### Formation energies of crystals of four elements

Below are calculated values of formation energies for 13 crystals of four elements. The calculations used PBEsol in GPAW. The mean atomic mass is given for reference. It follows from the formula alone.

```
crystal,mean atomic mass (u),formation energy (eV/atom)
LuY3S3O3 (Pm),59,-2.8417
Hf2NbGeO8 (Pmm2),54,-2.7307
HfSiCO6 (P1),35,-2.3635
NbAlPb2O6 (P4/mmm),63,-2.1971
Cs2Mg2I3Br3 (Pm),93,-1.6512
MgZnCd3O5 (Cm),51,-1.4055
BaFe2AsP (I4mm),71,-0.7390
Ta6VSiC4 (P-6m2),101,-0.4908
CoNi7SiGe7 (Cm),63,-0.4003
Ge2Sn4Se3S3 (P2/m),79,-0.3692
NaIn3P2Te2 (P-4m2),86,-0.3421
LuCuBiI (P3m1),144,-0.1968
AlInSbAs (Ima2),85,-0.1735
```

A higher formation energy usually goes with a higher mean atomic mass here. This is a tendency, not a strict rule. CoNi7SiGe7 and Cs2Mg2I3Br3 do not fit the tendency. The formation energy is -0.4003 eV/atom for CoNi7SiGe7 and -1.6512 eV/atom for Cs2Mg2I3Br3. The mean atomic mass is 63 u for CoNi7SiGe7 and 93 u for Cs2Mg2I3Br3, so the mean atomic mass of CoNi7SiGe7 is lower. AlInSbAs has the highest formation energy in the table, at -0.1735 eV/atom. LuY3S3O3 has the lowest, at -2.8417 eV/atom.